For 18 crystals with the spinel structure, the mean nearest-neighbour distance and band gap were calculated with PBE, using VASP. The results are given in the following table.

| crystal | mean nearest-neighbour distance (Å) | band gap (eV) |
|---|---|---|
| AlFe2O4 | 1.8836 | 0.0 |
| Li2CdCl4 | 2.5332 | 3.6 |
| Mg2TiO4 | 1.9258 | 4.4 |
| Y2CdS4 | 2.6331 | 1.1 |
| ZnRh2O4 | 2.0391 | 0.9 |
| ZnCo2Te4 | 2.5922 | 0.0 |
| CaSc2S4 | 2.6215 | 2.0 |
| CuIr2S4 | 2.3471 | 0.0 |
| ZnGa2O4 | 2.0083 | 2.3 |
| Cr2CuSe4 | 2.4309 | 0.0 |
| Co2CuO4 | 1.9248 | 0.0 |
| Y2CdSe4 | 2.7477 | 0.6 |
| Al2CdSe4 | 2.6029 | 1.2 |
| Ti2CuS4 | 2.3126 | 0.0 |
| MnCr2S4 | 2.3937 | 0.4 |
| Co2CuSe4 | 2.3865 | 0.0 |
| Ni2CuS4 | 2.2799 | 0.0 |
| Na2MoO4 | 1.9709 | 4.3 |

The largest mean nearest-neighbour distance in the table is that of Y2CdSe4, at 2.7477 Å, and the smallest is that of AlFe2O4, at 1.8836 Å. Within this set, the band gap gives no clear indication of the mean nearest-neighbour distance.

With PBE, calculated band gaps tend to fall below the measured values.